So we have 19 crystals of space group I4mm. For each, the table shows the product of resistivity and mean free path and mean nearest-neighbour distance, calculated with PBE. The code was VASP.

```json
[
  {"crystal": "LaIrPb3", "resistivity × mean free path (×10⁻¹⁶ Ω m²)": 32.708, "mean nearest-neighbour distance (Å)": 2.851},
  {"crystal": "SnAs", "resistivity × mean free path (×10⁻¹⁶ Ω m²)": 13.470, "mean nearest-neighbour distance (Å)": 2.737},
  {"crystal": "LaAl3Au", "resistivity × mean free path (×10⁻¹⁶ Ω m²)": 22.267, "mean nearest-neighbour distance (Å)": 2.688},
  {"crystal": "MoSiGe", "resistivity × mean free path (×10⁻¹⁶ Ω m²)": 56.115, "mean nearest-neighbour distance (Å)": 2.637},
  {"crystal": "LaAl3Ni", "resistivity × mean free path (×10⁻¹⁶ Ω m²)": 13.708, "mean nearest-neighbour distance (Å)": 2.565},
  {"crystal": "LaRhSi3", "resistivity × mean free path (×10⁻¹⁶ Ω m²)": 17.343, "mean nearest-neighbour distance (Å)": 2.547},
  {"crystal": "Al3NiRu", "resistivity × mean free path (×10⁻¹⁶ Ω m²)": 16.367, "mean nearest-neighbour distance (Å)": 2.533},
  {"crystal": "NiCu3Ru", "resistivity × mean free path (×10⁻¹⁶ Ω m²)": 7.527, "mean nearest-neighbour distance (Å)": 2.532},
  {"crystal": "LaRuSi3", "resistivity × mean free path (×10⁻¹⁶ Ω m²)": 16.997, "mean nearest-neighbour distance (Å)": 2.529},
  {"crystal": "CoNiCu", "resistivity × mean free path (×10⁻¹⁶ Ω m²)": 6.989, "mean nearest-neighbour distance (Å)": 2.465},
  {"crystal": "ZrHf2C2N", "resistivity × mean free path (×10⁻¹⁶ Ω m²)": 14.022, "mean nearest-neighbour distance (Å)": 2.294},
  {"crystal": "Hf2NbC2N", "resistivity × mean free path (×10⁻¹⁶ Ω m²)": 11.042, "mean nearest-neighbour distance (Å)": 2.263},
  {"crystal": "HfTaWC3", "resistivity × mean free path (×10⁻¹⁶ Ω m²)": 9.862, "mean nearest-neighbour distance (Å)": 2.229},
  {"crystal": "Hf2TiC2N", "resistivity × mean free path (×10⁻¹⁶ Ω m²)": 13.450, "mean nearest-neighbour distance (Å)": 2.229},
  {"crystal": "HfNb2CN2", "resistivity × mean free path (×10⁻¹⁶ Ω m²)": 8.274, "mean nearest-neighbour distance (Å)": 2.201},
  {"crystal": "HfTaNbN3", "resistivity × mean free path (×10⁻¹⁶ Ω m²)": 6.661, "mean nearest-neighbour distance (Å)": 2.187},
  {"crystal": "TiNb2CN2", "resistivity × mean free path (×10⁻¹⁶ Ω m²)": 7.345, "mean nearest-neighbour distance (Å)": 2.154},
  {"crystal": "HfTiNbN3", "resistivity × mean free path (×10⁻¹⁶ Ω m²)": 7.969, "mean nearest-neighbour distance (Å)": 2.146},
  {"crystal": "HfTi2CN2", "resistivity × mean free path (×10⁻¹⁶ Ω m²)": 9.992, "mean nearest-neighbour distance (Å)": 2.120}
]
```

Now compare the product of resistivity and mean free path with the mean nearest-neighbour distance. A larger product of resistivity and mean free path mostly comes with a larger mean nearest-neighbour distance. The trend isn't perfect. Compare HfTi2CN2 with CoNiCu. Product of resistivity and mean free path: 9.992 ×10⁻¹⁶ Ω m² and 6.989 ×10⁻¹⁶ Ω m². Mean nearest-neighbour distance: 2.120 Å and 2.465 Å. So HfTi2CN2 has the larger product of resistivity and mean free path, but its mean nearest-neighbour distance is smaller. Now group them. Crystals that contain silicon: 3 of them, mean product of resistivity and mean free path 30.152 ×10⁻¹⁶ Ω m². All the others: mean product of resistivity and mean free path 12.603 ×10⁻¹⁶ Ω m². The product of resistivity and mean free path runs from 6.661 ×10⁻¹⁶ Ω m² for HfTaNbN3 up to 56.115 ×10⁻¹⁶ Ω m² for MoSiGe.